For 16 crystals of space group Pmmm, the table reports volume per atom and minimum optical phonon frequency. All entries come from MACE-MPA-0 calculations run in MACE.

```
crystal      volume per atom (Å³)  min. optical phonon at Γ (cm⁻¹)
ScVB4                        8.80                           219.45
HfMoB4                       9.37                           124.53
Mn2Fe3Ni7                   11.47                           105.71
MnFeNi5Pt                   12.02                           115.02
Ni3Pd                       12.14                           122.11
Fe3Ni5Pt3Ir                 12.92                            86.34
Fe2Co3Pt3                   13.25                            86.17
CoNiPt2                     13.51                            82.28
W3TeO12                     14.30                           -61.47
Ti2AlCu                     15.25                           129.41
TaRu2W                      15.57                            67.12
CaMgSO                      18.35                          -192.72
Hf4AlGa3                    18.40                            23.06
Si2GeSnS8                   20.26                          -207.98
Na3Cu3P2                    22.98                          -108.40
SiGeSn2Se8                  26.01                          -123.22
```

As a rule, though not always, the entries with a higher minimum optical phonon frequency show a smaller volume per atom. For Ti2AlCu (minimum optical phonon frequency 129.41 cm⁻¹, volume per atom 15.25 Å³) and Mn2Fe3Ni7 (minimum optical phonon frequency 105.71 cm⁻¹, volume per atom 11.47 Å³), the tendency fails: the higher minimum optical phonon frequency belongs to Ti2AlCu, yet its volume per atom is larger. At 219.45 cm⁻¹, the minimum optical phonon frequency of ScVB4 is the highest listed. Si2GeSnS8 sits at the other end with -207.98 cm⁻¹. Sign convention: a negative value in the phonon frequency column marks an imaginary mode, and such a mode means the structure is unstable in this form.